Collected here are the minimum direct gap and effective electron mass of 9 crystals of four elements, as obtained from PBE calculations in GPAW. Prior to the calculations reported here, each structure was relaxed with LDA. Derived from the formula alone, the mean atomic mass is not a calculated result.

| crystal | minimum direct gap (eV) | electron mass (mₑ) | mean atomic mass (u) |
|---|---|---|---|
| BaSrZr2O6 (Pmm2) | 3.4 | 0.5 | 50 |
| Cd2GeSnO6 (R3) | 1.6 | 0.2 | 51 |
| K2TaNbO6 (R3m) | 1.9 | 0.4 | 45 |
| Na2TaNbO6 (P4/mmm) | 2.1 | 0.4 | 42 |
| Mg2ZnCdO4 (P3m1) | 1.0 | 0.2 | 36 |
| ZrTiGe2O6 (I4mm) | 2.5 | 0.4 | 38 |
| B3SbAsP (P3m1) | 1.5 | 0.3 | 43 |
| BaHf2PbO6 (P4/mmm) | 3.8 | 0.8 | 80 |
| LaLuAl2O6 (R32) | 5.1 | 1.7 | 46 |

With 5.1 eV, LaLuAl2O6 shows the largest minimum direct gap of the set, whereas Mg2ZnCdO4, at 1.0 eV, shows the smallest minimum direct gap. In most cases, a crystal with a larger effective electron mass also has a larger minimum direct gap. Compared with Cd2GeSnO6, B3SbAsP has the larger effective electron mass (0.3 mₑ against 0.2 mₑ). Even so, its minimum direct gap is smaller: 1.5 eV against 1.6 eV.